Calculations with WC in Quantum ESPRESSO provided the maximum atomic spin moments of the 18 crystals that contain titanium listed here. All calculations start from structures relaxed with PBEsol. The mean atomic mass is derived from the composition and does not depend on the calculations.

| crystal | structure | mean atomic mass (u) | max. spin moment of an atom (μB) |
|---|---|---|---|
| TiFe2BiO6 | R3 | 46.5 | 3.34 |
| Ti3MnS6 | R-3 | 39.1 | 2.75 |
| Ti2CdNiO6 | R3 | 36.3 | 1.52 |
| Ti2ZnNiO6 | R3 | 31.6 | 1.50 |
| TiNb2VO8 | C2/m | 34.4 | 1.34 |
| TiNb2VSe8 | C2/m | 76.4 | 1.29 |
| Cs2TiPCl | P-6m2 | 76.0 | 1.12 |
| Ti4FeCuIr2 | R-3m | 86.9 | 0.92 |
| TiAl2BiO6 | R3 | 40.7 | 0.65 |
| TiFe3N | Pm-3m | 45.9 | 0.57 |
| Hf2TiTaO8 | P2 | 59.5 | 0.50 |
| TiNbO4 | I-4m2 | 34.1 | 0.29 |
| La2TiGaO6 | P4/mmm | 49.1 | 0.28 |
| TiN | WC type | 30.9 | 0.24 |
| Ti3NbO8 | P-4m2 | 30.4 | 0.17 |
| TiNbCu3 | I4mm | 66.3 | 0.15 |
| TiPtSi | half-Heusler | 90.3 | 0.13 |
| MgTi4CoO8 | F-43m | 28.8 | 0.00 |

Of the crystals listed, TiFe2BiO6 has the largest maximum atomic spin moment (3.34 μB) and MgTi4CoO8 the smallest (0.00 μB). The mean atomic mass does not follow the maximum atomic spin moment in any clear way here. Averaged over the 3 crystals that contain iron, the maximum atomic spin moment is 1.61 μB, compared with 0.80 μB for the rest.

Not all of these crystals are necessarily accessible in practice. The calculations do not address this, and some structures are purely hypothetical.